## Calculation of refractive index, volume per atom and isotopically pure lattice thermal conductivity at 300 K for crystals that contain oxygen

The refractive index, volume per atom and isotopically pure lattice thermal conductivity at 300 K of 7 crystals that contain oxygen have been calculated with r2SCAN, using the unnamed plane-wave code. The results are collected in the following table.

| crystal | long-wavelength refractive index | volume per atom (Å³) | lattice thermal conductivity at 300 K, single isotopes (W/(m K)) |
|---|---|---|---|
| TiSnO4 (I4_1md) | 2.32 | 11.3 | 7 |
| Ba2HfTiO6 (Fm-3m) | 2.24 | 13.6 | 8 |
| Ba2TiSnO6 (Fm-3m) | 2.21 | 13.4 | 8 |
| ZrGeO4 (I4_1/a) | 2.13 | 10.5 | 14 |
| KTaO3 (cubic perovskite) | 2.22 | 12.7 | 14 |
| NbAlO4 (C2/m) | 1.97 | 11.8 | 17 |
| GeO2 (Pbcn) | 2.03 | 9.1 | 30 |

The lowest refractive index was calculated for NbAlO4 and the highest for TiSnO4, with values of 1.97 and 2.32 respectively. A tendency is seen for the isotopically pure lattice thermal conductivity at 300 K to fall as the refractive index rises: a higher refractive index mostly goes with a lower isotopically pure lattice thermal conductivity at 300 K. This tendency is not followed by KTaO3 and Ba2TiSnO6. Although KTaO3 has the higher refractive index (2.22, compared with 2.21 for Ba2TiSnO6), its isotopically pure lattice thermal conductivity at 300 K of 14 W/(m K) is higher than the 8 W/(m K) of Ba2TiSnO6.